## Crystals of space group P4mm: band gap and mean nearest-neighbour distance from calculations

The table below lists 8 crystals of space group P4mm with their band gap and mean nearest-neighbour distance. All of these values come from SCAN calculations run in GPAW 26.7.0.

\begin{tabular}{lrr}
\hline
crystal & band gap (eV) & mean nearest-neighbour distance (Å) \\
\hline
CaZrIn3Sn3 & 0.0 & 3.18 \\
Hf2Si2SeS & 0.0 & 2.62 \\
Ti2CuPt & 0.0 & 2.61 \\
YMg2AsC & 0.0 & 2.33 \\
Ti2CuAu & 0.0 & 2.67 \\
Ti2CuAg & 0.0 & 2.67 \\
PbTiO3 & 2.1 & 1.98 \\
BaTiO3 & 2.2 & 2.08 \\
\hline
\end{tabular}

Of all the crystals here, CaZrIn3Sn3 has the largest mean nearest-neighbour distance, at 3.18 Å, and PbTiO3 has the smallest, at 1.98 Å. In general, a larger band gap comes with a smaller mean nearest-neighbour distance in this table, with some exceptions. BaTiO3 and PbTiO3 go against the trend. BaTiO3 has the larger band gap of the two (2.2 eV versus 2.1 eV), but its mean nearest-neighbour distance of 2.08 Å is larger than the 1.98 Å we get for PbTiO3.